The table lists the mean nearest-neighbour distance, minimum direct gap and ionisation energy of 13 films with (110) faces, calculated with PBEsol in the unnamed plane-wave code.

| crystal | crystal structure | film | mean nearest-neighbour distance (Å) | minimum direct gap (eV) | ionisation energy (eV) |
|---|---|---|---|---|---|
| Si2N2O(110) | Cmc2_1 | 14.1 Å | 1.6590 | 3.938 | 6.8 |
| Bi2SeO6(110) | Ccce | 8.0 Å | 1.8961 | 2.598 | 6.6 |
| Ca2Ge3O8(110) | C2/m | 15.4 Å | 1.9022 | 3.059 | 6.7 |
| GaN(110) | zinc blende | 11.1 Å | 1.9121 | 1.587 | 5.8 |
| ZrO2(110) | P2_1/c | 7.3 Å | 2.0185 | 3.800 | 6.1 |
| MgO(110) | rock salt | 11.9 Å | 2.0523 | 2.152 | 4.7 |
| Cu2SiS3(110) | Cmc2_1 | 16.3 Å | 2.1559 | 1.366 | 5.4 |
| AlP(110) | zinc blende | 11.6 Å | 2.3433 | 1.637 | 5.7 |
| AlAs(110) | zinc blende | 10.0 Å | 2.4396 | 1.234 | 5.4 |
| CuI(110) | zinc blende | 8.4 Å | 2.5137 | 1.714 | 4.6 |
| AlGaInSb2P(110) | C222_1 | 5.7 Å | 2.5571 | 0.873 | 4.4 |
| In2SbAs(110) | – | 9 Å, Sb at the surface | 2.6500 | 0.614 | 4.5 |
| SrCl2(110) | fluorite | 7.3 Å | 2.9210 | 4.407 | 6.0 |

The largest mean nearest-neighbour distance belongs to SrCl2(110), the smallest to Si2N2O(110). Ionisation energy and mean nearest-neighbour distance mostly move in opposite directions here. Compare SrCl2(110) and MgO(110): the ionisation energy is 6.0 eV against 4.7 eV, the mean nearest-neighbour distance 2.9210 Å against 2.0523 Å, so SrCl2(110) combines a higher ionisation energy with a mean nearest-neighbour distance that is larger.